Calculations with rVV10 in the unnamed code were carried out for 13 crystals of three elements, and the resulting maximum zone-centre phonon frequency without LO shift, mean nearest-neighbour distance and band gap are collected below.

| crystal | max. phonon at Γ, no LO shift (cm⁻¹) | mean nearest-neighbour distance (Å) | band gap (eV) |
|---|---|---|---|
| WMoO6 (P2_1/m) | 1012.3 | 1.7911 | 1.354 |
| SnPbO2 (P4mm) | 413.2 | 2.2807 | 0.764 |
| As3PS6 (Pm) | 412.0 | 2.3114 | 0.454 |
| MgGa2Se4 (R-3m) | 297.0 | 2.4599 | 0.000 |
| W4TeS7 (P3m1) | 410.4 | 2.4713 | 0.205 |
| ZrPtS4 (P2/m) | 326.3 | 2.4891 | 0.621 |
| GeSnS4 (P-3m1) | 352.7 | 2.5468 | 0.415 |
| AlGeTe3 (P-31m) | 266.1 | 2.6478 | 0.655 |
| GeSb2S4 (I-4m2) | 211.7 | 2.7474 | 0.000 |
| TiMo3Te8 (P-6m2) | 269.8 | 2.7771 | 0.000 |
| Mo3SnTe8 (Pmm2) | 259.8 | 2.8105 | 0.000 |
| SnAsBr (P3m1) | 195.7 | 2.8447 | 0.000 |
| BiSeBr (Pnma) | 175.2 | 2.9066 | 1.376 |

At the ends of the range of the mean nearest-neighbour distance stand BiSeBr (2.9066 Å) and WMoO6 (1.7911 Å). The mean nearest-neighbour distance and the maximum zone-centre phonon frequency without LO shift tend to move in opposite directions, a larger mean nearest-neighbour distance usually being accompanied by a lower maximum zone-centre phonon frequency without LO shift. An exception is seen for GeSnS4 and MgGa2Se4: GeSnS4 has the larger mean nearest-neighbour distance of the two (2.5468 Å against 2.4599 Å), yet its maximum zone-centre phonon frequency without LO shift is higher (352.7 cm⁻¹ against 297.0 cm⁻¹).